Listed here are 21 crystals that contain oxygen with their densities of states near the Fermi level. These are calculated values, obtained with AM05 in VASP, not measurements. Before these calculations, the structures had been relaxed with another method, r2SCAN. Unlike the other columns, the mean atomic mass was not calculated but simply taken from the formula. Not all crystals in this list are known to be makeable, and calculations like these cannot settle that. Some exist only on paper.

| crystal | structure | DOS within 0.2 eV of the Fermi level (states/eV per atom) | mean atomic mass (u) |
|---|---|---|---|
| VO2 | P4_2/mnm | 0.535 | 27.65 |
| Ca2LiRuO6 | I4/m | 0.485 | 28.42 |
| KSrNbPO6 | F-43m | 0.387 | 34.66 |
| PdAs2O6 | P-31m | 0.444 | 39.14 |
| NbO2 | I4_1/amd | 0.253 | 41.63 |
| KSrNbSbO6 | F-43m | 0.161 | 43.74 |
| BaSrCo2O6 | P4/mmm | 0.713 | 43.88 |
| NaLaNb2O6 | P4/mmm | 0.285 | 44.37 |
| SrNiS2O | Cmcm | 0.587 | 45.29 |
| KLaNb2O6 | P4/mmm | 0.287 | 45.98 |
| Sr2MnO3 | Immm | 0.179 | 46.36 |
| SrGeCO | P3m1 | 0.956 | 47.06 |
| Sr2RuSnO6 | P4/mmm | 0.455 | 49.10 |
| KSrTaNbO6 | F-43m | 0.170 | 49.66 |
| KSrNbBiO6 | F-43m | 0.178 | 52.46 |
| AlRu2BiO6 | R3 | 0.865 | 53.41 |
| ScTaCd2O6 | P4/mmm | 0.178 | 54.67 |
| SrPdS2O | Cmcm | 0.481 | 54.83 |
| Ca2TaBiO6 | P4/mmm | 0.110 | 56.61 |
| IrRuO4 | Cmmm | 0.486 | 59.55 |
| Hf2CO | R3m | 0.341 | 96.25 |

Knowing the density of states near the Fermi level of a crystal here tells one little about its mean atomic mass. A similar density of states near the Fermi level does not guarantee a similar mean atomic mass. For Ca2LiRuO6 and IrRuO4 the density of states near the Fermi level is 0.485 states/eV per atom and 0.486 states/eV per atom, while the mean atomic mass is 28.42 u and 59.55 u.